For this exercise we took 8 crystals that contain molybdenum and calculated their formation energies with PBE, using CP2K 2026.2. The results are in the table. Unlike the other columns, the mean atomic mass needed no calculation. We worked it out from the formula.

| crystal | structure | mean atomic mass (u) | formation energy (eV/atom) |
|---|---|---|---|
| SrMoGeO6 | P312 | 39 | −2.0888 |
| Zr3Ti3MoN7 | Cm | 44 | −1.4862 |
| WMoO6 | C2/m | 47 | −2.0138 |
| Nb3Co12Mo | P4/mmm | 68 | −0.0758 |
| Ta2WMoSi8 | Cmm2 | 72 | −0.4000 |
| Ta2Mo2CN3 | P3m1 | 76 | −0.6655 |
| Ta2Mo2Si5Ge3 | Amm2 | 76 | −0.2715 |
| TiMo3 | Pm-3n | 84 | 0.0203 |

The highest formation energy in the table belonged to TiMo3, with 0.0203 eV/atom, and the lowest to SrMoGeO6, with −2.0888 eV/atom. As a rule, a higher mean atomic mass went along with a higher formation energy in this table. The rule was a tendency, and it had exceptions. Not all crystals followed this. Compared with Nb3Co12Mo, Ta2Mo2CN3 had a higher mean atomic mass, 76 u against 68 u, and still a lower formation energy, −0.6655 eV/atom against −0.0758 eV/atom.

Calculations like these did not tell us whether all of these crystals can actually be made. Some of them exist only on paper.